# Crystals that contain sodium: calculated maximum atomic spin moment and band gap

We calculated the maximum atomic spin moment and band gap of 6 crystals that contain sodium with r2SCAN, using VASP 6.6.1, and collect the results in the table below. These results do not indicate whether each crystal can be prepared, and some of the structures exist only on paper.

| crystal | structure | max. spin moment of an atom (μB) | band gap (eV) |
|---|---|---|---|
| BaNaVF6 | P312 | 1.9 | 1.13 |
| NaTi2O4 | Pnma | 0.5 | 0.00 |
| KNaNiF4 | I4mm | 1.7 | 3.38 |
| NaV2O5 | Cmcm | 0.6 | 0.44 |
| NaFeSb2O6 | R3 | 4.1 | 1.43 |
| Na2VO3 | Cmc2_1 | 1.0 | 0.93 |

For the majority of entries, a crystal whose band gap is larger than that of another also has a larger maximum atomic spin moment. For KNaNiF4 and BaNaVF6 the trend is reversed: KNaNiF4 has the larger band gap of the two (3.38 eV against 1.13 eV), while its maximum atomic spin moment is smaller (1.7 μB against 1.9 μB). Values of the band gap span the interval between 0.00 eV, found for NaTi2O4, and 3.38 eV, found for KNaNiF4.